Calculations with MACE-MPA-0 in MACE gave the density and mean nearest-neighbour distance of 9 crystals of space group Ama2, which are collected in the table below. Unlike the other columns, the mean atomic mass was taken from the formula rather than calculated.

| crystal | density (g/cm³) | mean nearest-neighbour distance (Å) | mean atomic mass (u) |
|---|---|---|---|
| TaW3 | 18.2 | 2.619 | 183.1 |
| SiO2 | 2.1 | 1.624 | 20.0 |
| ZnCu2GeTe4 | 5.7 | 2.610 | 96.9 |
| Cu2HgGeS4 | 5.3 | 2.306 | 66.1 |
| AlWMo2 | 10.9 | 2.553 | 100.7 |
| In2CdSe4 | 5.1 | 2.625 | 94.0 |
| MgAg2GeSe4 | 4.8 | 2.499 | 78.6 |
| In2CdTe2Se2 | 5.3 | 2.699 | 107.9 |
| Fe2PbO4 | 5.4 | 1.968 | 54.7 |

The mean nearest-neighbour distance ranged from 1.624 Å for SiO2 to 2.699 Å for In2CdTe2Se2. The table showed a tendency for the mean nearest-neighbour distance to be larger in crystals where the mean atomic mass was higher. Compared with In2CdSe4, AlWMo2 had a higher mean atomic mass, 100.7 u against 94.0 u, and yet a smaller mean nearest-neighbour distance, 2.553 Å against 2.625 Å, contrary to the tendency.